Computed mean nearest-neighbour distance, density and band gap across crystals that contain indium

Below are 10 crystals that contain indium with their mean nearest-neighbour distance, density and band gap. Each value was computed in VASP 6.6.1 at the PBE0 level.

| crystal | structure | mean nearest-neighbour distance (Å) | density (g/cm³) | band gap (eV) |
|---|---|---|---|---|
| Al2InSi3C3N3 | P31m | 1.8589 | 4.2 | 4.85 |
| AlIn2Si3C3N3 | P31m | 1.8749 | 4.9 | 4.14 |
| InSiCN | P3m1 | 1.8912 | 5.6 | 3.42 |
| Mg2InCuS4 | I-42m | 2.3983 | 3.3 | 3.16 |
| ScInN2 | P-4m2 | 2.1175 | 5.2 | 3.02 |
| GaInCu2Se4 | I-4 | 2.4552 | 5.6 | 1.74 |
| InN | wurtzite | 2.1555 | 6.9 | 1.37 |
| InN | zinc blende | 2.1576 | 6.9 | 1.14 |
| InAs | wurtzite | 2.6365 | 5.6 | 1.10 |
| In4GeSb2Se | I-42m | 2.6941 | 5.5 | 0.76 |

A larger band gap usually goes with a smaller mean nearest-neighbour distance in this table. Mg2InCuS4 goes against this. Its band gap is larger than that of InN (wurtzite) (3.16 eV against 1.37 eV). Yet its mean nearest-neighbour distance is larger (2.3983 Å against 2.1555 Å). Of all entries, In4GeSb2Se shows the largest mean nearest-neighbour distance, 2.6941 Å. At the other end is Al2InSi3C3N3, with 1.8589 Å.